### Calculated densities of states near the Fermi level for a set of crystals of space group Fm-3m

Tabulated are calculated densities of states near the Fermi level (revPBE, Quantum ESPRESSO) for 8 crystals of space group Fm-3m. The calculations use structures previously relaxed with PBEsol. Mean atomic masses derive from the chemical formulas, not from the calculations.

| crystal | DOS within 0.2 eV of the Fermi level (states/eV per atom) | mean atomic mass (u) |
|---|---|---|
| InW3 | 0.760 | 166.58 |
| Ba2NiWSe6 | 0.663 | 99.10 |
| InSn3 | 0.586 | 117.74 |
| Ba2CaOsO6 | 0.461 | 60.10 |
| Ba2NiWS6 | 0.360 | 70.96 |
| Cs2MnTlF6 | 0.349 | 63.91 |
| Cs2MnTlH6 | 0.249 | 53.12 |
| Cs2MnTlCl6 | 0.221 | 73.78 |

Extremes of density of states near the Fermi level: InW3 at 0.760 states/eV per atom and Cs2MnTlCl6 at 0.221 states/eV per atom. A higher mean atomic mass tends to go with a higher density of states near the Fermi level.

Compared with Ba2CaOsO6, Cs2MnTlCl6 has a higher mean atomic mass, 73.78 u against 60.10 u, but a lower density of states near the Fermi level, 0.221 states/eV per atom against 0.461 states/eV per atom. The mean density of states near the Fermi level is 0.273 states/eV per atom for the 3 crystals that contain caesium and 0.566 states/eV per atom for all others.

These calculations leave open whether all crystals can be made, and some are known only on paper.